## Calculated maximum shift of a host atom and maximum atomic spin moment of silicon vacancies

We calculate the maximum shift of a host atom and maximum atomic spin moment of 9 silicon vacancies with r2SCAN, using VASP 6.6.1, and collect the results in the table below.

| crystal | crystal structure | defect | max. shift of a host atom (Å) | max. spin moment of an atom (μB) |
|---|---|---|---|---|
| Si | Cmcm | Si vacancy (site 2 of 3), cell of 35 atoms | 0.133 | 0.207 |
| Mn3Si | Fm-3m | Si vacancy, cell of 31 atoms | 0.159 | 2.915 |
| Si2GeSnO8 | Cmm2 | Si vacancy (site 1 of 2), cell of 23 atoms | 0.165 | 0.581 |
| SiGeO4 | Pnc2 | Si vacancy, cell of 23 atoms | 0.201 | 0.613 |
| LiSi2N3 | Cmc2_1 | Si vacancy, cell of 35 atoms | 0.268 | 1.062 |
| Co3Si2 | P-6m2 | Si vacancy (8-fold site), cell of 29 atoms | 0.323 | 1.649 |
| HfSiC2 | P3m1 | Si vacancy (site 1 of 3), cell of 35 atoms | 0.457 | 0.389 |
| SiO2 | Fddd | Si vacancy, cell of 35 atoms | 0.782 | 0.863 |
| Na2SiO3 | Cmc2_1 | Si vacancy, cell of 35 atoms | 1.486 | 0.867 |

Knowing the maximum atomic spin moment of a crystal here tells you little about its maximum shift of a host atom.